## Crystals that contain lithium: longitudinal speed of sound and elastic constant C33

Using MACE 0.3.16 and the MACE-MPA-0 method, we computed the longitudinal speed of sound and elastic constant C33 for 7 crystals that contain lithium, and the table gathers them in one place.

```
crystal,structure,longitudinal speed of sound (km/s),C33 (GPa)
CaLi4HgSn2,R-3m,3.2,52.21
LiInSe2,P3m1,3.2,46.69
NaLiGeTeO6,R3,4.6,38.94
LiNi8,I4/mmm,5.8,225.75
Li2ZrWO6,R3,6.1,211.36
LiTiO2,R-3m,6.9,187.86
Li2ZrN2,P-3m1,8.3,240.12
```

Crystals with a higher longitudinal speed of sound tend to have a higher elastic constant C33 as well. Compare LiTiO2 and LiNi8: the longitudinal speed of sound is higher for LiTiO2 (6.9 km/s, against 5.8 km/s), while the elastic constant C33 is lower (187.86 GPa, against 225.75 GPa).